### Computed minimum direct gap and effective hole mass of crystals of space group Cc

The minimum direct gap and effective hole mass shown in the table for 6 crystals of space group Cc are not measured but computed, using GLLB-SC as implemented in GPAW. The structures used here were not relaxed with the same method but had been relaxed beforehand with PBEsol. The mean atomic mass requires no calculation of the crystal at all, since it follows from the formula.

```
crystal    minimum direct gap (eV)  hole mass (mₑ)  mean atomic mass (u)
Hf2SiN4                      4.290           2.238                  63.0
Sr2SeSO2                     2.551           1.515                  53.0
Cd4SiS6                      3.014           1.361                  60.9
RbCdH2I3O                    4.433           0.875                  74.6
Ga3P2N                       1.973           0.352                  47.5
Ga3AsP2                      2.294           0.207                  57.7
```

The minimum direct gap ranges from 1.973 eV for Ga3P2N up to 4.433 eV for RbCdH2I3O, so these two crystals mark the smallest and the largest minimum direct gap in the table. Crystals with a higher mean atomic mass tend to have a larger minimum direct gap as well, although this is a tendency rather than a strict rule. A counterexample is provided by Ga3AsP2, whose mean atomic mass of 57.7 u is higher than the 53.0 u of Sr2SeSO2, while its minimum direct gap (2.294 eV) is nevertheless smaller than the 2.551 eV of Sr2SeSO2.